Below are 12 crystals of space group P2/m. Their band gaps come from HSE06 calculations run in VASP. These values rest on structures relaxed earlier with PBE+D3(BJ). Mean atomic masses are given for comparison. They follow from the formula and are not an output of the calculations.

| crystal | band gap (eV) | mean atomic mass (u) |
|---|---|---|
| Bi8TeSe5 | 0.3 | 157 |
| CaPbI4 | 3.6 | 126 |
| InAgI4 | 1.3 | 122 |
| GeSn3Te8 | 0.0 | 121 |
| HfPtSe2S2 | 1.1 | 99 |
| ZrPtSe2S2 | 0.9 | 85 |
| TiPtSe2S2 | 0.7 | 78 |
| GeSnSe2S2 | 0.9 | 69 |
| Sn2SeS3 | 1.7 | 69 |
| SiSnSe2S2 | 1.2 | 61 |
| HfTiS4 | 0.8 | 59 |
| GaCuCl4 | 2.3 | 46 |

The band gap is largest for CaPbI4 (3.6 eV) and smallest for GeSn3Te8 (0.0 eV). There is no clear connection here between the mean atomic mass and the band gap. For TiPtSe2S2 0.7 eV, ZrPtSe2S2 0.9 eV, HfPtSe2S2 1.1 eV, where one element moves down its group, the band gap goes up at each step.